Listed here are 8 crystals that contain sulfur with their Poisson's ratio, Debye temperature and density, as calculated with PET-MAD-S 1.6+D3(BJ) in UPET. Of the quantities listed, only the mean atomic mass is not a calculated value, because it is given by the formula.

```
crystal     structure  Poisson's ratio  elastic Debye temperature (K)  mean atomic mass (u)  density (g/cm³)
Mg2SeS          P-4m2           0.3423                         302.87                    40              2.8
Mg4TeSeS2          Pm           0.3419                         274.85                    46              3.0
Ca4SeS3         Pm-3m           0.2183                         422.89                    42              3.0
Zn3Te2S         I-4m2           0.2858                         260.67                    81              5.4
In4Se3S            Pm           0.2387                         210.73                    91              5.8
Li2InBiS4        C2/m           0.2341                         313.17                    58              4.9
Cd10TeSe8S       C222           0.3695                         175.75                    96              5.6
Cd3Hg2SeS4      I-4m2           0.3944                         168.21                    95              6.1
```

A higher Debye temperature mostly goes with a lower mean atomic mass in this table. The tendency does not hold for Ca4SeS3 and Mg2SeS: with 422.89 K the Debye temperature of Ca4SeS3 is higher than the 302.87 K of Mg2SeS, while the mean atomic mass of Ca4SeS3, 42 u, is higher than that of Mg2SeS, 40 u. No crystal here exceeds the Debye temperature of Ca4SeS3, which is 422.89 K, and none falls below that of Cd3Hg2SeS4, which is 168.21 K.